This table collects our PBE+D3(BJ) results for the maximum gap near the Fermi level and substitution energy of 16 point defects in crystals that contain sulfur. We run all calculations in VASP 6.6.1.

| crystal | crystal structure | defect | max. gap near the Fermi level (eV) | substitution energy (eV) |
|---|---|---|---|---|
| PtSnS4 | P3m1 | Bi-doped, cell of 36 atoms | 0.396 | 1.32 |
| Mo2Se3S | P3m1 | I-doped, cell of 36 atoms | 0.457 | 1.65 |
| MoS2 | P6_3/mmc | As-doped, +0.75% biaxial strain in the (0001) plane, cell of 24 atoms | 0.482 | 1.93 |
| SnS2 | P6_3mc | Br-doped, cell of 24 atoms | 1.025 | -0.02 |
| BiSCl | Pnma | Sb-doped, cell of 24 atoms | 0.930 | 2.32 |
| Ga2In2Se3S | P3m1 | P-doped, cell of 32 atoms | 0.206 | 1.51 |
| HfSeS | P3m1 | Te-doped, cell of 36 atoms | 0.207 | 1.43 |
| ZrHfSnS6 | P3m1 | La-doped, cell of 36 atoms | 0.675 | 1.26 |
| Ga2SeS | P3m1 | Cd-doped, cell of 32 atoms | 0.705 | 1.10 |
| WSeS | P-3m1 | P-doped, cell of 24 atoms | 0.331 | 1.71 |
| In2SeS | R3m | As-doped, cell of 28 atoms | 0.201 | 1.65 |
| WS2 | R3m | Cl-doped, cell of 48 atoms | 0.865 | 1.76 |
| W2SeS3 | Pmm2 | Cr-doped, cell of 24 atoms | 0.531 | 0.65 |
| W4SeS7 | P3m1 | Nb-doped, cell of 48 atoms | 0.542 | -0.74 |
| W2TeS3 | Pmn2_1 | Br-doped, cell of 24 atoms | 0.505 | 0.52 |
| WMoSe2S2 | P3m1 | I-doped, cell of 24 atoms | 0.364 | 1.48 |

We find no clear link between maximum gap near the Fermi level and substitution energy here. Each defect is neutral, and its energy counts atoms exchanged with the pure elements.